Listed here are 15 point defects in crystals that contain gallium together with their outward shift of the neighbours, defect formation energy and maximum shift of a host atom, each obtained from a PET-MAD-S 1.6 calculation in UPET.

```json
[
  {"crystal": "Al4GaSbAs4", "crystal structure": "R3m", "defect": "Ga-on-Al antisite (site 3 of 4), cell of 40 atoms", "mean outward shift of neighbours (Å)": 0.005, "defect formation energy (eV)": 0.348, "max. shift of a host atom (Å)": 0.010},
  {"crystal": "Ga5Sb3As2", "crystal structure": "R3m", "defect": "Ga vacancy (site 2 of 5), cell of 29 atoms", "mean outward shift of neighbours (Å)": -0.116, "defect formation energy (eV)": 2.973, "max. shift of a host atom (Å)": 0.348},
  {"crystal": "AlGaInAs3", "crystal structure": "Pmm2", "defect": "In vacancy (site 1 of 2), cell of 23 atoms", "mean outward shift of neighbours (Å)": -0.215, "defect formation energy (eV)": 3.808, "max. shift of a host atom (Å)": 0.219},
  {"crystal": "Ga5Pd", "crystal structure": "I4/mcm", "defect": "Ga-on-Pd antisite, cell of 24 atoms", "mean outward shift of neighbours (Å)": 0.055, "defect formation energy (eV)": 2.756, "max. shift of a host atom (Å)": 0.072},
  {"crystal": "GaInSbAs", "crystal structure": "R3m", "defect": "Ga vacancy, cell of 27 atoms", "mean outward shift of neighbours (Å)": -0.113, "defect formation energy (eV)": 2.398, "max. shift of a host atom (Å)": 0.430},
  {"crystal": "Al5Ga", "crystal structure": "C2/m", "defect": "Al-on-Ga antisite, cell of 36 atoms", "mean outward shift of neighbours (Å)": -0.009, "defect formation energy (eV)": -0.206, "max. shift of a host atom (Å)": 0.035},
  {"crystal": "CaGa2P2", "crystal structure": "P6_3/mmc", "defect": "Ga-on-P antisite, cell of 30 atoms", "mean outward shift of neighbours (Å)": 0.009, "defect formation energy (eV)": 2.210, "max. shift of a host atom (Å)": 0.098},
  {"crystal": "Ga3In2Sb5", "crystal structure": "C2", "defect": "In vacancy, cell of 29 atoms", "mean outward shift of neighbours (Å)": -0.376, "defect formation energy (eV)": 2.495, "max. shift of a host atom (Å)": 0.417},
  {"crystal": "Al2Ga4Sb3P3", "crystal structure": "P-4m2", "defect": "P vacancy (next to 2 Al and 2 Ga), cell of 23 atoms", "mean outward shift of neighbours (Å)": -0.087, "defect formation energy (eV)": 3.209, "max. shift of a host atom (Å)": 1.090},
  {"crystal": "YScTa2Ga4As4", "crystal structure": "C222", "defect": "As vacancy (14-fold site), cell of 23 atoms", "mean outward shift of neighbours (Å)": -0.042, "defect formation energy (eV)": 1.688, "max. shift of a host atom (Å)": 0.304},
  {"crystal": "Ga6Sb5P", "crystal structure": "Cm", "defect": "Ga-on-Sb antisite (site 5 of 5), cell of 24 atoms", "mean outward shift of neighbours (Å)": -0.180, "defect formation energy (eV)": 1.215, "max. shift of a host atom (Å)": 0.198},
  {"crystal": "GaIn2Te3", "crystal structure": "P-3m1", "defect": "In vacancy, cell of 23 atoms", "mean outward shift of neighbours (Å)": 0.043, "defect formation energy (eV)": 0.373, "max. shift of a host atom (Å)": 0.177},
  {"crystal": "Ga2CuSiN4", "crystal structure": "P-6m2", "defect": "Si vacancy, cell of 31 atoms", "mean outward shift of neighbours (Å)": 0.397, "defect formation energy (eV)": 8.265, "max. shift of a host atom (Å)": 0.785},
  {"crystal": "AlGa3InSb5", "crystal structure": "Imm2", "defect": "Al-on-Sb antisite (site 5 of 5), cell of 30 atoms", "mean outward shift of neighbours (Å)": -0.160, "defect formation energy (eV)": 1.688, "max. shift of a host atom (Å)": 0.164},
  {"crystal": "AlGa4In3P8", "crystal structure": "Pm", "defect": "In vacancy (site 1 of 3), cell of 31 atoms", "mean outward shift of neighbours (Å)": -0.147, "defect formation energy (eV)": 4.174, "max. shift of a host atom (Å)": 0.345}
]
```

At 1.090 Å, the maximum shift of a host atom of the P vacancy in Al2Ga4Sb3P3 is the largest listed here. The smallest value, 0.010 Å, is that of the Ga-on-Al antisite in Al4GaSbAs4. The maximum shift of a host atom and the defect formation energy tend to rise together: a larger maximum shift of a host atom usually comes with a higher defect formation energy. The Ga vacancy in GaInSbAs goes against this trend. Its maximum shift of a host atom is larger than that of the In vacancy in AlGaInAs3, 0.430 Å against 0.219 Å. Yet its defect formation energy is lower, 2.398 eV against 3.808 eV. The defects are neutral, and their energies are given for atoms exchanged with the pure elements.